Computed lattice parameter a, density of states near the Fermi level and Fermi velocity for crystals of the CsCl type

I've put the lattice parameter a, density of states near the Fermi level and Fermi velocity of 9 crystals of the CsCl type into the table below. The figures come from r2SCAN calculations run in the unnamed code.

```
crystal  a (Å)  DOS within 0.2 eV of the Fermi level (states/eV per atom)  mean Fermi velocity (×10⁵ m/s)
NbW       3.23                                                      0.603                           7.951
InNi      3.11                                                      0.430                           7.623
GeSe      3.46                                                      0.558                           7.411
TaW       3.23                                                      0.707                           6.949
VW        3.07                                                      0.819                           5.782
PbTe      3.99                                                      0.549                           5.681
ZrMo      3.33                                                      1.688                           4.631
HfMo      3.31                                                      1.750                           4.455
TiNi      2.99                                                      1.245                           3.657
```

Broadly, the higher the density of states near the Fermi level, the lower the Fermi velocity, though the rule is not strict. NbW has a higher density of states near the Fermi level than PbTe (0.603 states/eV per atom against 0.549 states/eV per atom), but its Fermi velocity, 7.951 ×10⁵ m/s, is higher than that of PbTe, 5.681 ×10⁵ m/s. The 3 crystals that contain tungsten have a mean Fermi velocity of 6.894 ×10⁵ m/s, compared with 5.576 ×10⁵ m/s for the rest.